Using UPET 0.3.1 with PET-OMAD-S, the formation energy and lattice thermal conductivity at 300 K were calculated for 16 crystals that contain arsenic, and the results are gathered in the table.

| crystal | formation energy (eV/atom) | lattice thermal conductivity at 300 K (W/(m K)) |
|---|---|---|
| GaAs (Pa-3) | −0.1927 | 10.45 |
| In2CuAsTe2 (I-4m2) | −0.2079 | 7.66 |
| Al2InAsP2 (I-4m2) | −0.3930 | 23.50 |
| In2CuAsSe2 (I-4m2) | −0.3294 | 7.22 |
| Al2In2As3P (Amm2) | −0.3168 | 14.55 |
| AlIn2As3 (P3m1) | −0.2548 | 13.70 |
| Ga5Sb3As2 (Imm2) | −0.1842 | 15.81 |
| Al3Sb2As (P3m1) | −0.1927 | 27.03 |
| In4SbAsP2 (I-42m) | −0.1449 | 13.80 |
| In2AsP (P-4m2) | −0.1961 | 36.31 |
| BaMg2As2 (P-3m1) | −0.9372 | 4.67 |
| In6Sb2AsP3 (P3m1) | −0.1185 | 6.16 |
| Ga5Sb4As (R3m) | −0.1446 | 16.29 |
| AlIn4As5 (R3m) | −0.2288 | 13.42 |
| Al3InSb2As2 (P-4m2) | −0.2013 | 18.48 |
| In2CuAsS2 (I-4m2) | −0.3795 | 6.84 |

Of all entries, In2AsP shows the highest lattice thermal conductivity at 300 K, 36.31 W/(m K), and BaMg2As2 the lowest, 4.67 W/(m K). Within this table, the formation energy and the lattice thermal conductivity at 300 K show no clear relation to each other. The series In2CuAsS2 6.84 W/(m K), In2CuAsSe2 7.22 W/(m K), In2CuAsTe2 7.66 W/(m K) shows the lattice thermal conductivity at 300 K growing steadily as one element moves down its group.